Crystals that contain manganese and their maximum atomic spin moment, density of states near the Fermi level and degree of spin polarisation near the Fermi level

We calculated the maximum atomic spin moment, density of states near the Fermi level and degree of spin polarisation near the Fermi level of 11 crystals that contain manganese with PBEsol. The runs were done in SIESTA. The table shows the results. The geometries used here were relaxed with another method, PBE. The mean atomic mass is not a calculated result. It follows from the formula.

| crystal | structure | max. spin moment of an atom (μB) | DOS within 0.2 eV of the Fermi level (states/eV per atom) | degree of spin polarisation (%) | mean atomic mass (u) |
|---|---|---|---|---|---|
| Cs2MnAuCl6 | P-3m1 | 4.24 | 0.60 | 58.20 | 73.0 |
| MnSi | zinc blende | 2.75 | 0.63 | 15.26 | 41.5 |
| Mn3Ga | P6_3/mmc | 1.20 | 1.63 | 56.51 | 58.6 |
| MnCo4Ni3 | P-4m2 | 2.92 | 1.10 | 44.39 | 58.3 |
| Mn3Sn | P6_3/mmc | 1.75 | 0.93 | 1.38 | 70.9 |
| MnFe6 | C2/m | 2.30 | 1.00 | 49.13 | 55.7 |
| La2MnFeO6 | P4/mmm | 3.20 | 0.31 | 40.93 | 48.5 |
| Mn2Sb | P-62m | 3.09 | 1.02 | 63.03 | 77.2 |
| LaMnO3 | cubic perovskite | 3.22 | 0.23 | 21.36 | 48.4 |
| MnFeCoPt | Pmmm | 3.55 | 0.78 | 50.28 | 91.2 |
| Li2MnFeO4 | I-4m2 | 3.79 | 0.43 | 43.23 | 23.6 |

The maximum atomic spin moment is largest for Cs2MnAuCl6 (4.24 μB) and smallest for Mn3Ga (1.20 μB). The density of states near the Fermi level and the maximum atomic spin moment tend to move in opposite directions. A higher density of states near the Fermi level mostly goes with a smaller maximum atomic spin moment. The tendency does not hold for Cs2MnAuCl6 and LaMnO3. The density of states near the Fermi level of Cs2MnAuCl6 is higher (0.60 states/eV per atom, against 0.23 states/eV per atom for LaMnO3). Its maximum atomic spin moment is larger (4.24 μB, against 3.22 μB).